Using PBE+D3(BJ) in VASP, we computed the mean nearest-neighbour distance, energy above the bulk and layer spacing of 9 sheets that contain phosphorus. The table summarizes these results.

```
crystal	form	mean nearest-neighbour distance (Å)	energy above the bulk (J/m²)	layer spacing (Å)
P2S3	2 layers	2.1358	0.32	4.7757
AgBiP2Se6	3 layers	2.3371	0.36	6.5136
GaAsP2	2 layers	2.3437	0.99	5.9736
SbAsP2	4 layers	2.4270	0.72	5.4807
WPBr	2 layers	2.5025	1.19	6.2329
WPI	3 layers	2.5579	1.42	6.2320
TiPI	2 layers	2.5625	0.65	6.0545
Hg2PI	2 layers	2.6150	0.31	7.6896
InP	4 layers	2.6814	0.86	4.2358
```

At 7.6896 Å, Hg2PI shows the largest layer spacing of the set. InP shows the smallest, with 4.2358 Å. We find no clear trend between the energy above the bulk and the layer spacing. The 3 crystals that contain iodine have a mean layer spacing of 6.6587 Å. The remaining crystals average 5.5354 Å.